We begin with a table of 10 crystals that contain titanium and their net spin moment per atom, density and degree of spin polarisation near the Fermi level. The values come from calculations with PBE, carried out in the unnamed code.

| crystal | structure | net moment per atom (μB) | density (g/cm³) | degree of spin polarisation (%) |
|---|---|---|---|---|
| TiRuPb2O6 | Fm-3m | 0.20 | 8.73 | 99.1 |
| Ti2TaMoCN3 | P3m1 | 0.16 | 8.49 | 16.1 |
| Lu2ScTiO6 | I4/m | 0.08 | 7.53 | 81.9 |
| Ba2TiMnO6 | P4/mmm | 0.30 | 6.27 | 100.0 |
| La2ScTiO6 | I4/m | 0.09 | 6.01 | 73.3 |
| Sr2TiRuO6 | I4/m | 0.20 | 5.69 | 99.6 |
| TiNbMn2O6 | R3 | 0.09 | 5.08 | 62.7 |
| Y2ScTiO6 | I4/m | 0.08 | 5.06 | 80.5 |
| Ca2TiRuO6 | I4/m | 0.20 | 4.67 | 100.0 |
| Ca2TiRuO6 | Fm-3m | 0.20 | 4.57 | 89.9 |

On average, the degree of spin polarisation near the Fermi level is 97.2 % for the 4 crystals that contain ruthenium and 69.1 % for the rest. Crystals with a larger net spin moment per atom tend to have a higher degree of spin polarisation near the Fermi level as well. An exception is Ti2TaMoCN3. Its net spin moment per atom (0.16 μB) is larger than that of Lu2ScTiO6 (0.08 μB), while its degree of spin polarisation near the Fermi level (16.1 %) is lower than that of Lu2ScTiO6 (81.9 %).